VASP was used with PBEsol for all entries. The table holds minimum optical phonon frequency and mean nearest-neighbour distance. It covers 8 crystals that contain platinum.

| crystal | min. optical phonon at Γ (cm⁻¹) | mean nearest-neighbour distance (Å) |
|---|---|---|
| Sr2NiPtO6 (P-3m1) | 64.78 | 2.049 |
| NiPt5Si3 (Amm2) | 49.88 | 2.390 |
| PdPtSi (I-4m2) | 175.44 | 2.454 |
| GaCuPt (half-Heusler) | 121.11 | 2.469 |
| HfPtSi2 (Pmc2_1) | 25.74 | 2.541 |
| LiFePt2 (P4/mmm) | 100.88 | 2.605 |
| Rb2PtSi2 (P-3m1) | 15.14 | 2.696 |
| PtMo (P4/mmm) | 136.50 | 2.697 |

- Among these crystals, PdPtSi has the highest minimum optical phonon frequency. Rb2PtSi2 has the lowest one.
- The mean nearest-neighbour distance and the minimum optical phonon frequency show no clear relation in this table.
- The mean nearest-neighbour distance of Rb2PtSi2 is 2.696 Å. The mean nearest-neighbour distance of PtMo is 2.697 Å, nearly the same. The minimum optical phonon frequency is 15.14 cm⁻¹ for Rb2PtSi2 and 136.50 cm⁻¹ for PtMo.